Using SevenNet 0.13.0 at the SevenNet-l3i5 level, we obtained the density and mean nearest-neighbour distance of 12 crystals that contain manganese, as listed below. The mean atomic mass is not a calculated quantity but follows directly from the chemical formula.

| crystal | density (g/cm³) | mean nearest-neighbour distance (Å) | mean atomic mass (u) |
|---|---|---|---|
| MnSb (NiAs type) | 7.2 | 2.75 | 88.3 |
| MnCr2Sb3 (P-3m1) | 7.2 | 2.73 | 87.4 |
| NbMnTlCo (F-43m) | 11.3 | 2.70 | 102.8 |
| ZrMn2 (P6_3/mmc) | 7.8 | 2.59 | 67.0 |
| VMn2Al (Heusler) | 6.3 | 2.52 | 47.0 |
| Mn3GaCo4 (I4/mmm) | 8.3 | 2.45 | 58.8 |
| Mn3Ni3GeP2 (P-6) | 7.4 | 2.29 | 52.8 |
| Mn3FeP4 (Pm) | 6.1 | 2.25 | 43.1 |
| TiMnZn2O6 (P4/mmm) | 5.0 | 2.01 | 33.0 |
| Li2V3MnO8 (R3m) | 3.8 | 1.98 | 25.0 |
| Ti2MnCdO6 (R-3) | 5.1 | 1.95 | 35.9 |
| MnO2 (P4_2nm) | 4.9 | 1.91 | 29.0 |

At 2.75 Å, the mean nearest-neighbour distance of MnSb is the largest in the table. That of MnO2, 1.91 Å, is the smallest. Across the table, mean atomic mass and mean nearest-neighbour distance broadly rise together. For NbMnTlCo and MnSb, the trend does not hold: the mean atomic mass is 102.8 u for NbMnTlCo and 88.3 u for MnSb, whereas the mean nearest-neighbour distance is 2.70 Å and 2.75 Å, respectively, so the mean nearest-neighbour distance of NbMnTlCo is smaller.